The table lists volume per atom and formation energy for 10 crystals of two elements. I calculated every value with MACE-MPA-0, running MACE 0.3.16.

```
crystal  structure  volume per atom (Å³)  formation energy (eV/atom)
ZrS2      fluorite                20.480                       -1.28
VS2         rutile                17.167                       -0.73
KI       rock salt                46.054                       -1.62
LuRu5       P6/mmm                16.637                        0.13
Li2Ag          R3m                17.806                       -0.11
LiPb         Fd-3m                25.767                       -0.16
YZn5        P6/mmm                16.977                       -0.29
TiW2     CdI2 type                16.091                       -0.08
RhAs2       P2_1/c                17.941                       -0.50
CoAg          Fdd2                14.618                        0.43
```

Of all the crystals here, CoAg has the highest formation energy (0.43 eV/atom) and KI the lowest (-1.62 eV/atom). Broadly speaking, a crystal with a larger volume per atom has a lower formation energy, but the pattern is not strict. LiPb and VS2 go the other way. The volume per atom is 25.767 Å³ for LiPb and 17.167 Å³ for VS2, so larger for LiPb, but the formation energy of LiPb is higher, -0.16 eV/atom against -0.73 eV/atom. The same goes for Li2Ag compared with YZn5. Its volume per atom is larger, 17.806 Å³ versus 16.977 Å³, but its formation energy, at -0.11 eV/atom, is higher than the -0.29 eV/atom of YZn5.